Calculated effective hole mass and band gap of crystals that contain scandium

The table below lists the effective hole mass and band gap of 10 crystals that contain scandium, and every value in it was calculated with PBEsol in SIESTA. For these calculations we started from crystal structures that had been relaxed with r2SCAN.

| crystal | structure | hole mass (mₑ) | band gap (eV) |
|---|---|---|---|
| Sc3AlInN5 | R3m | 0.586 | 0.8 |
| Sc2GaIn2N5 | R3m | 0.447 | 0.9 |
| ScInN2 | I4_1/amd | 0.548 | 1.5 |
| Ba4Y2ScInSe10 | Cm | 0.458 | 1.5 |
| Ba2YScSe5 | Cmc2_1 | 0.457 | 1.5 |
| Sc2NbSbO8 | Cm | 6.609 | 3.0 |
| YScAl2O6 | P2_1/c | 1.196 | 3.1 |
| Lu2YSc3O9 | P3m1 | 0.914 | 3.3 |
| La2ScAlO6 | C2/m | 1.422 | 3.9 |
| LuScTa2O8 | P2 | 2.362 | 4.0 |

Of all the crystals listed, Sc2NbSbO8 has the largest effective hole mass (6.609 mₑ) and Sc2GaIn2N5 the smallest (0.447 mₑ). As a rule of thumb for this table, a larger effective hole mass mostly comes with a larger band gap, even if not every pair of crystals follows it. An exception can be found in Sc3AlInN5 and Ba2YScSe5. With 0.586 mₑ, Sc3AlInN5 has a larger effective hole mass than Ba2YScSe5 with 0.457 mₑ, yet its band gap (0.8 eV) is smaller than the band gap of Ba2YScSe5 (1.5 eV). Another case worth looking at is Sc2NbSbO8, whose effective hole mass of 6.609 mₑ is larger than the 0.914 mₑ of Lu2YSc3O9, while its band gap of 3.0 eV is nevertheless smaller than the 3.3 eV we find for Lu2YSc3O9. The mean effective hole mass is 2.501 mₑ for the 5 crystals that contain oxygen and 0.499 mₑ for the crystals that remain.